The table lists the density of states near the Fermi level and volume per atom of 11 crystals that contain indium. All values were calculated with AM05 in VASP 6.6.1.

| crystal | DOS within 0.2 eV of the Fermi level (states/eV per atom) | volume per atom (Å³) |
|---|---|---|
| ScIn3 (Cu3Au type) | 0.5 | 22.1 |
| TiInCN (P4/mmm) | 0.3 | 11.5 |
| InCuAgIr (Pmmm) | 0.3 | 15.3 |
| In3BP2N2 (P-4m2) | 0.1 | 16.6 |
| InCuO2 (P3m1) | 0.4 | 13.7 |
| In2Pd (P4/mmm) | 0.4 | 20.8 |
| Ti2In (P6_3/mmc) | 1.3 | 17.9 |
| BaMgIn3 (I-4m2) | 0.3 | 28.7 |
| InGe (zinc blende) | 0.7 | 29.0 |
| InIr3 (Cu3Au type) | 1.0 | 15.2 |
| InPt5As (P4/mmm) | 0.2 | 16.1 |

The volume per atom of InGe is the largest in this set, at 29.0 Å³. At the other end, TiInCN has a volume per atom of 11.5 Å³. The data give no sign of a systematic connection between volume per atom and density of states near the Fermi level. InCuAgIr and InIr3 are almost equal in volume per atom. They are far apart in density of states near the Fermi level: 0.3 states/eV per atom against 1.0 states/eV per atom. Their values of volume per atom are 15.3 Å³ and 15.2 Å³.